Screening crystals of space group P6/mmm by volume per atom, formation energy, density and net spin moment per atom

The table below lists the volume per atom, formation energy, density and net spin moment per atom of 6 crystals of space group P6/mmm, calculated with PBEsol in VASP.

| crystal | volume per atom (Å³) | formation energy (eV/atom) | density (g/cm³) | net moment per atom (μB) |
|---|---|---|---|---|
| FeNiGe2 | 13.764 | -0.2421 | 7.836 | 0.3 |
| MnCoSn2 | 17.136 | -0.1058 | 8.510 | 0.5 |
| GdNi2Si3 | 13.988 | -0.7206 | 7.101 | 1.1 |
| GdCu5 | 14.447 | -0.1742 | 9.099 | 1.2 |
| LaMn2Ni3 | 14.662 | -0.1024 | 8.020 | 1.2 |
| EuCo3Ag2 | 16.061 | 0.2166 | 9.383 | 1.8 |

The formation energy ranges from -0.7206 eV/atom for GdNi2Si3 to 0.2166 eV/atom for EuCo3Ag2. In this set, a higher density generally comes with a higher formation energy, although the relation is not strict. Compare GdCu5 and LaMn2Ni3. The density of GdCu5 (9.099 g/cm³) is higher than that of LaMn2Ni3 (8.020 g/cm³), but the formation energy of GdCu5 (-0.1742 eV/atom) is lower than that of LaMn2Ni3 (-0.1024 eV/atom). The 3 crystals that contain nickel have a mean formation energy of -0.3550 eV/atom, compared with -0.0211 eV/atom for the rest.